# Crystals of space group R-3m that contain oxygen: band gaps

The values in this table are calculated band gaps for 8 crystals of space group R-3m that contain oxygen, obtained with AM05 as implemented in Quantum ESPRESSO 7.5. Geometries were taken from a prior relaxation with PBE. The column of mean atomic mass is derived from the formula alone and involves no calculation.

| crystal | band gap (eV) | mean atomic mass (u) |
|---|---|---|
| Mg3ZnO4 | 3.043 | 25 |
| SiGeO4 | 3.651 | 27 |
| SnSiO4 | 1.666 | 35 |
| MnCdO2 | 0.000 | 50 |
| LiBiO2 | 1.125 | 62 |
| NaBiO2 | 0.941 | 66 |
| KBiO2 | 0.891 | 70 |
| AgBiO2 | 0.000 | 87 |

A higher mean atomic mass is, as a rule, accompanied by a smaller band gap. The tendency does not hold for NaBiO2 and MnCdO2. Although the mean atomic mass of NaBiO2, 66 u, is higher than that of MnCdO2, 50 u, its band gap of 0.941 eV is larger than the 0.000 eV of MnCdO2. The series LiBiO2 1.125 eV, NaBiO2 0.941 eV, KBiO2 0.891 eV shows the band gap falling at every step down the group.